Crystals that contain sulfur and their band gap, density, mean nearest-neighbour distance and formation energy

This table covers 12 crystals that contain sulfur. For each, it gives the band gap, density, mean nearest-neighbour distance and formation energy. We calculated them with r2SCAN in the unnamed plane-wave code.

```
crystal,structure,band gap (eV),density (g/cm³),mean nearest-neighbour distance (Å),formation energy (eV/atom)
Li2PdPt2SN8,C2/m,0.00,7.234,1.89,0.700
Sr2MgReS6,Fm-3m,0.00,4.354,2.56,-1.195
Pt4GeS5,R-3m,0.00,10.386,2.51,-0.071
KNaTa2S6,P4/mmm,0.00,4.556,2.61,-1.117
AlGaIn2Se4S2,P1,0.52,5.283,2.49,-0.719
LaNbS4,C2/c,0.79,4.216,2.46,-1.637
ZrHfS4,P2_1/m,1.38,5.421,2.57,-1.774
Mg2ZnHgTe3S,Cm,1.46,5.056,2.54,-0.795
Mg2Cd2TeS3,Cm,1.46,3.925,2.52,-1.103
MgCu2SiS4,I-42m,2.12,3.438,2.22,-0.866
Li3PSe2S2,Fmm2,2.20,2.700,2.26,-0.966
Mg4TeS3,Cm,2.51,2.649,2.49,-1.470
```

In most cases, a larger band gap comes with a lower density. ZrHfS4 and Sr2MgReS6 go against this trend. ZrHfS4 has the larger band gap of the two, 1.38 eV against 0.00 eV. Yet its density is higher: 5.421 g/cm³ against 4.354 g/cm³.

Mg2ZnHgTe3S and LaNbS4 also break the trend. Mg2ZnHgTe3S has the larger band gap, 1.46 eV compared with 0.79 eV. But its density, 5.056 g/cm³, is higher than the 4.216 g/cm³ of LaNbS4. In this table, the density of Pt4GeS5 is the highest, at 10.386 g/cm³. That of Mg4TeS3 is the lowest, at 2.649 g/cm³.